**Work function and density of states near the Fermi level across a set of films that contain titanium**

The table below lists the work function and density of states near the Fermi level of 14 films that contain titanium, all calculated with PBE in GPAW 26.7.0.

```
crystal         crystal structure                    film  work function (eV)  DOS within 0.2 eV of the Fermi level (states/eV per atom)
HfTiC2(001)                     –  9 Å, Hf at the surface               3.889                                                        0.2
TiN(001)                rock salt                  14.9 Å               2.875                                                        0.5
Ti2Si3Ge(100)                  C2                   8.5 Å               4.210                                                        0.5
TiMoSi4(110)                 F222                   4.1 Å               4.112                                                        0.5
TiTaSi4(010)               P2_1/m                   5.4 Å               4.539                                                        0.5
HfTi3N4(110)               P4/mmm                   4.3 Å               2.739                                                        0.6
TiTaAlC(11-20)                R3m                   4.6 Å               3.791                                                        0.6
TiAs(11-20)              P6_3/mmc                   3.7 Å               4.810                                                        0.7
TiNbGe4(010)                 Amm2                   3.7 Å               4.512                                                        0.7
TiH2(111)                fluorite                  10.2 Å               4.151                                                        0.7
TiWC(11-20)                  P3m1                   4.5 Å               3.635                                                        0.8
TiTaRu2(110)               P4/mmm                   4.4 Å               4.289                                                        0.8
ZrTiN(010)                   Cmmm                  15.4 Å               3.315                                                        0.8
TiS(11-20)                      –   8 Å, S at the surface               3.685                                                        0.9
```

The two ends of the range in work function are marked by TiAs(11-20), with 4.810 eV, and by HfTi3N4(110), with 2.739 eV. No clear relation between the work function and the density of states near the Fermi level is apparent in this table.

For the 3 crystals that contain nitrogen, the work function averages 2.976 eV. The remaining entries average 4.148 eV. Comparing Ti2Si3Ge(100) with TiTaRu2(110) is instructive here: their work function differs only slightly, 4.210 eV against 4.289 eV, while their density of states near the Fermi level is clearly different, 0.5 states/eV per atom against 0.8 states/eV per atom.